The net spin moment per atom and density of states near the Fermi level of 8 films that contain manganese were calculated with vdW-DF-C09 in SIESTA 5.4.2, and the results are collected in the following table. The calculations were performed on structures relaxed beforehand with PBEsol.

```
crystal	crystal structure	film	net moment per atom (μB)	DOS within 0.2 eV of the Fermi level (states/eV per atom)
MnO(001)	rock salt	13.0 Å	2.315	0.506
Mn2NiPd(110)	P4/mmm	4.1 Å	2.219	0.584
MnGaNi2(100)	I4/mmm	5.6 Å	1.048	0.690
MnB(001)	Pnma	8.1 Å	0.734	0.694
BaMn2P2(101)	I4/mmm	7.2 Å	0.825	0.788
Mn3Ni3Sn2(0001)	–	8 Å, Ni at the surface	1.144	0.882
Mn3Fe3Sn2(0001)	–	8 Å, Fe at the surface	1.349	0.985
Mn3Sn(0001)	–	8 Å, Mn at the surface	1.545	1.234
```

The net spin moment per atom shows no systematic dependence on the density of states near the Fermi level for these crystals. No crystal in the table exceeds the density of states near the Fermi level of Mn3Sn(0001) (1.234 states/eV per atom), and none falls below that of MnO(001) (0.506 states/eV per atom). Among the entries, 3 crystals contain tin. Their mean density of states near the Fermi level is 1.034 states/eV per atom, against 0.652 states/eV per atom for the rest of the table.